**Calculated densities of crystals that contain carbon**

The table lists densities for 10 crystals that contain carbon, calculated with PBE in SIESTA. The mean atomic mass is taken from the formula rather than computed.

| crystal | structure | mean atomic mass (u) | density (g/cm³) |
|---|---|---|---|
| TaWC2 | P-3m1 | 97 | 14.4 |
| Hf3TaC4 | P4/mmm | 96 | 13.0 |
| Cs4AuRhC4 | P-3m1 | 88 | 4.8 |
| Hf2NbC2N | P3m1 | 81 | 11.3 |
| Zr7HfC8 | C2/m | 57 | 7.3 |
| Zr2CN | C2/c | 52 | 6.8 |
| Ge2Sn3C9 | R3m | 44 | 5.8 |
| GeC | rock salt | 42 | 6.5 |
| Cu4SiCS6 | C2 | 41 | 3.7 |
| CO2 | P6_222 | 15 | 2.9 |

Where the density is higher, the mean atomic mass is usually higher too. An exception: Zr2CN has the higher density (6.8 g/cm³ against 4.8 g/cm³ for Cs4AuRhC4) but a lower mean atomic mass (52 u against 88 u). Cs4AuRhC4 has the heavier atoms, yet it is less dense than Zr2CN. This is because each atom takes up more room (30.21 Å³ against 12.67 Å³). For the 3 entries that contain hafnium, the mean density comes to 10.5 g/cm³, compared with 6.4 g/cm³ for the rest. With 14.4 g/cm³, TaWC2 tops the table in density. At the bottom is CO2, with 2.9 g/cm³.

Calculations of this kind do not show whether all of these crystals can be made, and some exist only on paper.